# Computed mean nearest-neighbour distance and minimum direct gap across crystals that contain tellurium

Below are the calculated mean nearest-neighbour distance and minimum direct gap of 18 crystals that contain tellurium. All values were obtained with vdW-DF-cx in SIESTA.

\begin{tabular}{lrr}
\hline
crystal & mean nearest-neighbour distance (Å) & minimum direct gap (eV) \\
\hline
WMoTeSe3 (P3m1) & 2.5850 & 0.89 \\
Ge6Te3Se2S (C2/m) & 2.8350 & 0.30 \\
Bi2Te2Se (R-3m) & 3.0827 & 0.16 \\
BeHg4Te5 (Imm2) & 2.6667 & 0.19 \\
MgZnTeSe (R3m) & 2.5379 & 1.74 \\
GeSnSb4Te8 (C2/m) & 3.0377 & 0.15 \\
GeSnTe2 (Cm) & 2.9477 & 0.40 \\
W4Te3S5 (Pm) & 2.5018 & 1.18 \\
MgZn3Te4 (P3m1) & 2.6913 & 1.32 \\
ZnCdTe2 (P3m1) & 2.7148 & 0.80 \\
GeBi4Te7 (P-3m1) & 3.0814 & 0.43 \\
WTeS (R3m) & 2.5410 & 1.48 \\
Cd2TeSe (Cm) & 2.6844 & 0.58 \\
Pb2TeSe (Pmn2\_1) & 3.0962 & 0.50 \\
Pb2TeSe (R-3m) & 3.1266 & 0.62 \\
LiSbTe2 (P-3m1) & 3.0127 & 0.80 \\
MoTe2 (P6\_3/mmc) & 2.7447 & 1.01 \\
ZnBe3Te2S2 (R3m) & 2.2797 & 2.00 \\
\hline
\end{tabular}

The largest minimum direct gap in the table belongs to ZnBe3Te2S2, at 2.00 eV. The smallest minimum direct gap belongs to GeSnSb4Te8, at 0.15 eV. Across the table, the mean nearest-neighbour distance generally falls as the minimum direct gap rises. LiSbTe2 and BeHg4Te5 run against this tendency: LiSbTe2 has the larger minimum direct gap (0.80 eV against 0.19 eV), yet its mean nearest-neighbour distance is larger (3.0127 Å against 2.6667 Å).